The formation energy, lattice parameter a and lattice parameter b of crystals of space group Cmme that contain silicon

For a first look at crystals of space group Cmme that contain silicon, the table shows the formation energy, lattice parameter a and lattice parameter b of 7 of them, as calculated with PET-OMAD-S in UPET 0.3.1.

```
crystal  formation energy (eV/atom)  a (Å)   b (Å)
WMoSi4                      −0.5220  4.521  7.8219
TiWSi4                      −0.4846  4.538  7.9060
NbMoSi4                     −0.5747  4.568  7.9596
TaWSi4                      −0.4654  4.572  7.9613
NbWSi4                      −0.5043  4.574  7.9565
HfMoSi4                     −0.4956  4.629  8.1006
ZrMoSi4                     −0.5068  4.650  8.1008
```

Crystals with a larger lattice parameter b mostly have a larger lattice parameter a as well. The trend is not followed by NbMoSi4 and NbWSi4. The lattice parameter b of NbMoSi4 is larger (7.9596 Å, against 7.9565 Å for NbWSi4), while the lattice parameter a of NbMoSi4, at 4.568 Å, is smaller than the 4.574 Å of NbWSi4. The lattice parameter a runs from 4.521 Å for WMoSi4 up to 4.650 Å for ZrMoSi4. The crystals that contain tungsten, 4 in all, have a mean lattice parameter a of 4.551 Å, while the other crystals have a mean of 4.616 Å.